For 9 crystals that contain bismuth, the table gives the effective electron mass and band gap as rSCAN calculations in VASP yield them. A prior relaxation with PBEsol supplies the crystal structures for these calculations. We derive the mean atomic mass from the formula rather than from the calculations.

```json
[
  {"crystal": "AlFeBi2O6 (R3)", "electron mass (mₑ)": 3.50, "mean atomic mass (u)": 60, "band gap (eV)": 1.70},
  {"crystal": "Ba2TaBiO6 (Pmm2)", "electron mass (mₑ)": 1.14, "mean atomic mass (u)": 76, "band gap (eV)": 2.13},
  {"crystal": "ScAl2BiO6 (P-3m1)", "electron mass (mₑ)": 0.46, "mean atomic mass (u)": 40, "band gap (eV)": 2.37},
  {"crystal": "NaZr2BiO6 (P4/mmm)", "electron mass (mₑ)": 0.44, "mean atomic mass (u)": 51, "band gap (eV)": 2.37},
  {"crystal": "CsZr2BiO6 (P4/mmm)", "electron mass (mₑ)": 0.39, "mean atomic mass (u)": 62, "band gap (eV)": 2.51},
  {"crystal": "LiBiO3 (R-3)", "electron mass (mₑ)": 0.38, "mean atomic mass (u)": 53, "band gap (eV)": 1.59},
  {"crystal": "AgBi2S3Cl (P2_1/m)", "electron mass (mₑ)": 0.32, "mean atomic mass (u)": 94, "band gap (eV)": 0.88},
  {"crystal": "AgBi2S3Br (P2_1/m)", "electron mass (mₑ)": 0.30, "mean atomic mass (u)": 100, "band gap (eV)": 0.92},
  {"crystal": "BaLiBi (P-6m2)", "electron mass (mₑ)": 0.12, "mean atomic mass (u)": 118, "band gap (eV)": 0.70}
]
```

A larger effective electron mass usually goes with a larger band gap, although the trend is not strict. Compare AlFeBi2O6 with CsZr2BiO6: the effective electron mass of AlFeBi2O6, 3.50 mₑ, exceeds that of CsZr2BiO6, 0.39 mₑ, yet the band gap of AlFeBi2O6, 1.70 eV, is smaller than the 2.51 eV of CsZr2BiO6. Of all entries, AlFeBi2O6 shows the largest effective electron mass (3.50 mₑ), while BaLiBi shows the smallest (0.12 mₑ).